# Young's modulus, longitudinal speed of sound and elastic constant C33 of crystals that contain carbon

Values of Young's modulus, longitudinal speed of sound and elastic constant C33 for 17 crystals that contain carbon are given below. They were calculated with MACE at the MACE-MPA-0 level.

```
crystal	Young's modulus (GPa)	longitudinal speed of sound (km/s)	C33 (GPa)
TaWSiC (R3m)	150	4.38	239.91
Hf2RuC (P6_3/mmc)	192	4.52	349.37
NbWC (P3m1)	181	5.23	402.61
HfTa3Al2C2 (P3m1)	275	5.46	285.95
Si9Sn2C (P3)	78	5.47	126.32
TiWSiC (R3m)	202	5.74	263.57
Ta2NbVC2 (P3m1)	290	6.07	459.72
Zr2SeC (P6_3/mmc)	222	6.27	243.94
ZrSiC2 (P3m1)	80	6.43	240.86
HfTi3Al2C2 (P3m1)	209	6.59	229.53
Hf2TiC2N (P3m1)	450	6.96	504.75
HfTiMo2CN3 (P3m1)	288	6.96	645.04
TaMoC2 (P4/mmm)	477	7.40	722.06
VW2Mo3C6 (P3m1)	489	7.88	828.54
ZrNbCN (P4/nmm)	383	8.13	472.91
Zr3CN2 (P-3m1)	401	8.26	454.07
NbVBC (R3m)	418	8.79	462.37
```

- In most cases, the crystal with the higher Young's modulus also has the higher elastic constant C33.
- Compare Zr2SeC with NbWC. The Young's modulus is 222 GPa for Zr2SeC and 181 GPa for NbWC. The elastic constant C33 is 243.94 GPa for Zr2SeC and 402.61 GPa for NbWC, so Zr2SeC has the lower elastic constant C33 despite its higher Young's modulus.
- The same happens for Zr3CN2 and HfTiMo2CN3. Of the two, Zr3CN2 has the higher Young's modulus (401 GPa vs. 288 GPa). Its elastic constant C33 is still lower (454.07 GPa vs. 645.04 GPa).